The table lists 21 crystals that contain hafnium. For each, it gives the volume per atom and density. All values were calculated with SevenNet-l3i5 in SevenNet.

| crystal | volume per atom (Å³) | density (g/cm³) |
|---|---|---|
| Hf5Si3 (P6_3/mcm) | 18.56 | 10.92 |
| HfNbCN (P2/m) | 11.60 | 10.64 |
| BaHf2PbO6 (Pmm2) | 14.73 | 8.99 |
| HfTi2Pb3O9 (P-3m1) | 13.26 | 8.68 |
| Hf2VWO8 (Cmmm) | 12.11 | 8.22 |
| HfNbO4 (P-4m2) | 11.30 | 8.22 |
| Hf3VO8 (C2/m) | 12.11 | 8.16 |
| HfTiSi2 (Pmc2_1) | 16.20 | 7.24 |
| CaZrHfPbO6 (F-43m) | 14.40 | 7.07 |
| Hf2TiSiO8 (I-4m2) | 11.64 | 6.67 |
| Zr2HfTiO8 (Pmm2) | 11.23 | 6.61 |
| KScHf2O6 (P4/mmm) | 13.49 | 6.61 |
| HfPbS3 (Pnma) | 24.78 | 6.46 |
| HfTi2NbO8 (P-4m2) | 10.71 | 6.40 |
| ZrHfTi2O8 (P422) | 10.72 | 6.37 |
| HfSi2N4 (Cc) | 10.91 | 6.32 |
| SrSc2HfO6 (R32) | 12.91 | 5.82 |
| ZrHfS3O (Amm2) | 19.88 | 5.32 |
| HfTi3S2O6 (C2/m) | 12.97 | 5.15 |
| Hf2SnO6 (C222) | 24.96 | 4.23 |
| HfMnF6 (Fm-3m) | 17.75 | 4.06 |

- Hf5Si3 has the highest density in the table, at 10.92 g/cm³. HfMnF6 has the lowest, at 4.06 g/cm³.
- The volume per atom and the density show no clear relation in this table.
- The density follows from two numbers. One is the mean atomic mass, in u. The other is the volume per atom, in Å³. Their ratio, times 1.6605, is the density in g/cm³.